Table of defect formation energy, maximum shift of a host atom and outward shift of the neighbours for tungsten vacancies

For 9 tungsten vacancies, the defect formation energy, maximum shift of a host atom and outward shift of the neighbours given below were calculated with rev-vdW-DF2 using VASP.

| crystal | crystal structure | defect | defect formation energy (eV) | max. shift of a host atom (Å) | mean outward shift of neighbours (Å) |
|---|---|---|---|---|---|
| WMoTe3S | P3m1 | W vacancy, cell of 23 atoms | 3.02 | 0.365 | 0.000 |
| WMoTe2Se2 | P3m1 | W vacancy, cell of 23 atoms | 2.97 | 0.364 | 0.000 |
| WMoTe2S2 | P3m1 | W vacancy, cell of 23 atoms | 3.18 | 0.335 | -0.014 |
| WTe2 | P6_3/mmc | W vacancy, cell of 23 atoms | 2.22 | 0.266 | -0.078 |
| W2Te3Se | P3m1 | W vacancy (next to 3 Se and 3 Te), cell of 23 atoms | 2.97 | 0.261 | 0.004 |
| WMoO4 | P-6m2 | W vacancy, +2% biaxial strain in the (0001) plane, cell of 23 atoms | 5.09 | 0.146 | 0.102 |
| W2Te2SeS | P3m1 | W vacancy (next to 3 S and 3 Se), cell of 23 atoms | 4.68 | 0.125 | 0.038 |
| WSeS | P-6m2 | W vacancy (next to 6 S), cell of 23 atoms | 6.06 | 0.084 | 0.031 |
| W4TeSe7 | P3m1 | W vacancy (site 3 of 4), cell of 35 atoms | 4.73 | 0.040 | -0.001 |

Of the crystals listed, the W vacancy in WMoTe3S has the largest maximum shift of a host atom (0.365 Å) and the W vacancy in W4TeSe7 the smallest maximum shift of a host atom (0.040 Å). Crystals with a higher defect formation energy generally have a smaller maximum shift of a host atom.

Although the defect formation energy of the W vacancy in WMoTe3S is higher than that of the W vacancy in WTe2 (3.02 eV against 2.22 eV), its maximum shift of a host atom is larger (0.365 Å against 0.266 Å). The tendency likewise fails for the W vacancy in WMoTe2S2 and the W vacancy in W2Te3Se, since the W vacancy in WMoTe2S2 combines the higher defect formation energy, 3.18 eV against 2.97 eV, with a larger maximum shift of a host atom, 0.335 Å against 0.261 Å. All defects are neutral. Their energies are given for atoms exchanged with the pure elements.